Crystals that contain antimony: band gaps

Below you'll find band gaps for 14 crystals that contain antimony. These are calculated values (G0W0@PBE, run in VASP). The structures themselves come from an earlier relaxation with PBEsol, not with the method used here. Mean atomic mass is just worked out from the formula, so it isn't a computed result like the other columns.

```
crystal	mean atomic mass (u)	band gap (eV)
Rb3Au3Sb2 (R-3m)	136.35	1.50
Rb2KAu3Sb2 (R-3m)	130.56	1.50
AlGaIn2Sb4 (I-42m)	101.67	0.67
Al2Ga2SbAs3 (Fmm2)	67.49	1.21
Al4Sb3P (P-43m)	63.02	1.42
TaSbO4 (Cmmm)	61.12	1.42
Al6Sb3As2P (P31m)	59.00	1.05
Al3SbAs2 (Imm2)	58.76	1.68
Al2GaSbP2 (Cm)	51.23	1.45
LiSbS2 (R-3m)	48.21	1.40
Na2LiSb (P6_3mc)	43.67	1.37
B2SbP (P-4m2)	43.59	1.13
Li2TaSbO6 (R3)	41.26	4.92
NaLi2Sb (Heusler)	39.66	1.47
```

As far as this table goes, the band gap doesn't follow the mean atomic mass in any consistent way. Taking the 4 crystals that contain lithium as one group, their mean band gap is 2.29 eV, while the other crystals average 1.30 eV.